## Calculated values of elastic constant C44, elastic constant C12 and volume per atom for a set of crystals of three elements

For this table we calculated the elastic constant C44, elastic constant C12 and volume per atom of 12 crystals of three elements, using PET-MAD-S 1.6+D3(BJ) as implemented in UPET.

```
crystal    structure  C44 (GPa)  C12 (GPa)  volume per atom (Å³)
Li3BiTe3         R3c          9      16.07                 27.74
Mg2TeS          P3m1         16      34.76                 27.25
ZrSiO4         F-43m         24      98.80                 23.10
AlGa4As5         I-4         53      40.25                 22.47
Mo4Te3Se5       P3m1         12      23.23                 22.43
Li3BiSe3         R3c         16      21.71                 22.13
SnSiO4         F-43m         38     115.31                 22.11
Zn3BeS4         P3m1         33      59.36                 18.03
B7Sb4P3          R3m         94      66.59                 15.05
SiSnC2          P3m1         98     104.30                 13.04
ZnGeN2           R3m         79     111.72                 11.39
MgSiO3           R-3        112     141.21                  8.67
```

Among the crystals in the table, MgSiO3 has the highest elastic constant C44 at 112 GPa, and Li3BiTe3 has the lowest at 9 GPa. Crystals with a higher elastic constant C44 tend to have a smaller volume per atom, though not in every case. One exception is ZrSiO4. Its elastic constant C44 is higher than that of Mo4Te3Se5 (24 GPa against 12 GPa), yet its volume per atom is larger (23.10 Å³ against 22.43 Å³). Grouping the rows helps here: the crystals that contain tellurium, 3 in all, have a mean elastic constant C44 of 12 GPa, and the others have a mean of 61 GPa.